## Computed maximum atomic spin moment and gap between filled and empty levels for point defects in crystals that contain tin

Calculations with PBE0, run in VASP, supply the maximum atomic spin moment and gap between filled and empty levels of the 8 point defects in crystals that contain tin in the table. Before these calculations, the crystal structures had been relaxed with PBEsol.

```json
[
  {"crystal": "Ba3Hf2SnO9", "crystal structure": "P4/mmm", "defect": "5.56% N", "max. spin moment of an atom (μB)": 0.7, "gap between filled and empty levels (eV)": 0.000},
  {"crystal": "GeSnSe4", "crystal structure": "I-4", "defect": "12.5% Al", "max. spin moment of an atom (μB)": 0.0, "gap between filled and empty levels (eV)": 0.777},
  {"crystal": "CsRbSnI6", "crystal structure": "F-43m", "defect": "Sb-doped, cell of 36 atoms", "max. spin moment of an atom (μB)": 0.0, "gap between filled and empty levels (eV)": 0.679},
  {"crystal": "Mg2SiSnN4", "crystal structure": "I-4", "defect": "Mg vacancy (site 1 of 2), cell of 31 atoms", "max. spin moment of an atom (μB)": 0.4, "gap between filled and empty levels (eV)": 1.171},
  {"crystal": "SnSiO4", "crystal structure": "P2", "defect": "8.33% N", "max. spin moment of an atom (μB)": 0.6, "gap between filled and empty levels (eV)": 3.194},
  {"crystal": "GeSnO4", "crystal structure": "Cmmm", "defect": "N-doped, cell of 24 atoms", "max. spin moment of an atom (μB)": 0.6, "gap between filled and empty levels (eV)": 3.619},
  {"crystal": "In4SnS8", "crystal structure": "R3m", "defect": "P-doped, cell of 26 atoms", "max. spin moment of an atom (μB)": 0.3, "gap between filled and empty levels (eV)": 0.000},
  {"crystal": "SnC3O8", "crystal structure": "C2", "defect": "Al-doped, cell of 24 atoms", "max. spin moment of an atom (μB)": 0.3, "gap between filled and empty levels (eV)": 1.363}
]
```

We find no clear connection between the gap between filled and empty levels and the maximum atomic spin moment among these crystals. A mean gap between filled and empty levels of 2.044 eV characterizes the 4 crystals that contain oxygen, while the remaining crystals average 0.657 eV.